This table gives calculated values of the formation energy, net spin moment per atom and volume per atom for 9 crystals that contain ruthenium. All calculations were carried out with r2SCAN in the unnamed code.

```
crystal	structure	formation energy (eV/atom)	net moment per atom (μB)	volume per atom (Å³)
RuBiO3	cubic perovskite	-0.80	0.2	12.35
Ta2AlRuPb4O12	I4/mmm	-2.12	0.1	12.58
Ru2SnPbO6	P4/mmm	-1.02	0.4	12.32
FeRu5Sn6	C2/m	-0.06	0.5	19.50
Ba3TaRu2O9	P4/mmm	-2.48	0.2	13.28
BaCaAlRuO6	F-43m	-2.52	0.3	11.63
CoRu5Sn6	C2/m	-0.04	0.4	19.41
Sr2CaRuO6	I4/m	-2.40	0.2	13.54
Ca2ScRuO6	Fm-3m	-2.65	0.3	12.28
```

Of the crystals in the table, FeRu5Sn6 has the largest volume per atom (19.50 Å³) and BaCaAlRuO6 the smallest volume per atom (11.63 Å³). There is a general tendency for the formation energy to rise with the volume per atom: a larger volume per atom mostly goes with a higher formation energy. Ba3TaRu2O9 and Ru2SnPbO6 go against this tendency. The volume per atom is larger for Ba3TaRu2O9 (13.28 Å³) than for Ru2SnPbO6 (12.32 Å³), whereas the formation energy of Ba3TaRu2O9, −2.48 eV/atom, is lower than that of Ru2SnPbO6, −1.02 eV/atom. The same is true of Sr2CaRuO6 and RuBiO3. With a volume per atom of 13.54 Å³, Sr2CaRuO6 sits above RuBiO3 at 12.35 Å³, yet the formation energy of Sr2CaRuO6 (−2.40 eV/atom) is lower than that of RuBiO3 (−0.80 eV/atom). Although the volume per atom of RuBiO3 (12.35 Å³) is almost equal to that of Ta2AlRuPb4O12 (12.58 Å³), their formation energies differ clearly, at −0.80 eV/atom and −2.12 eV/atom. The 3 crystals that contain tin have a mean volume per atom of 17.08 Å³, compared with 12.61 Å³ for the others.